Here we look at 11 crystals with the cubic perovskite structure. Their refractive indices at 589 nm with excitons were calculated in VASP 6.6.1 with HSE06+BSE, and the table below shows the results. All calculations start from structures that were relaxed with r2SCAN in a previous step. The mean atomic mass in the table is not a result of the calculations, since it follows directly from the chemical formula.

| crystal | mean atomic mass (u) | refractive index at 589 nm, with excitons |
|---|---|---|
| MgTiO3 | 24 | 2.59 |
| LiTaO3 | 47 | 2.29 |
| SrTiO3 | 37 | 2.52 |
| BaSnO3 | 61 | 2.22 |
| BaZrO3 | 55 | 2.26 |
| KTaO3 | 54 | 2.38 |
| CsTaO3 | 72 | 2.65 |
| RbTaO3 | 63 | 2.45 |
| ZnTlF3 | 65 | 1.98 |
| TaAgO3 | 67 | 2.47 |
| KZnF3 | 32 | 1.51 |

The refractive index at 589 nm with excitons is highest for CsTaO3, at 2.65, and lowest for KZnF3, at 1.51. If you compare the refractive index at 589 nm with excitons with the mean atomic mass, you will not find a consistent pattern in this table. Going down the group in KTaO3 2.38, RbTaO3 2.45, CsTaO3 2.65, the refractive index at 589 nm with excitons increases from one member to the next.